**Calculated density of states near the Fermi level and maximum atomic spin moment of crystals of three elements**

For 14 crystals of three elements, the density of states near the Fermi level and maximum atomic spin moment were calculated with WC in Quantum ESPRESSO 7.5, and the results are collected in the table. The calculations start from structures that had already been relaxed with r2SCAN. The column for mean atomic mass is derived from the formula rather than from the calculations.

```
crystal          structure  DOS within 0.2 eV of the Fermi level (states/eV per atom)  mean atomic mass (u)  max. spin moment of an atom (μB)
In2NiO4             I4/mmm                                                        0.3                  50.3                              0.45
Y2NiO4              I4/mmm                                                        0.2                  42.9                              0.52
Cu2SiO4              I-42m                                                        0.4                  31.3                              0.57
HfTiF6               Fm-3m                                                        0.7                  42.5                              1.27
HfTiCl6              Fm-3m                                                        0.6                  54.9                              1.31
KFe2As2             I4/mmm                                                        0.8                  60.1                              1.34
NbVO4                 Cmmm                                                        0.7                  34.6                              1.39
HfTiBr6              Fm-3m                                                        0.6                  88.2                              1.40
Fe2NiSn              F-43m                                                        0.7                  72.3                              2.78
Fe4Co5Ni            P4/mmm                                                        0.9                  57.7                              2.79
BaFeO3    cubic perovskite                                                        0.2                  48.2                              2.80
Fe2IrSn              F-43m                                                        0.6                 105.7                              2.94
FeCo2Pb            Heusler                                                        1.3                  95.2                              3.00
FeNiPt2             P4/mmm                                                        0.8                 126.2                              3.22
```

Among these crystals, the maximum atomic spin moment is largest for FeNiPt2 and smallest for In2NiO4, at 3.22 μB and 0.45 μB respectively. There is a tendency for a higher mean atomic mass to go with a larger maximum atomic spin moment. One counterexample is In2NiO4, whose mean atomic mass of 50.3 u is higher than that of NbVO4 (34.6 u), although its maximum atomic spin moment, 0.45 μB, is smaller than the 1.39 μB of NbVO4. On average, the maximum atomic spin moment is 2.70 μB for the 7 crystals that contain iron and 0.99 μB for the rest.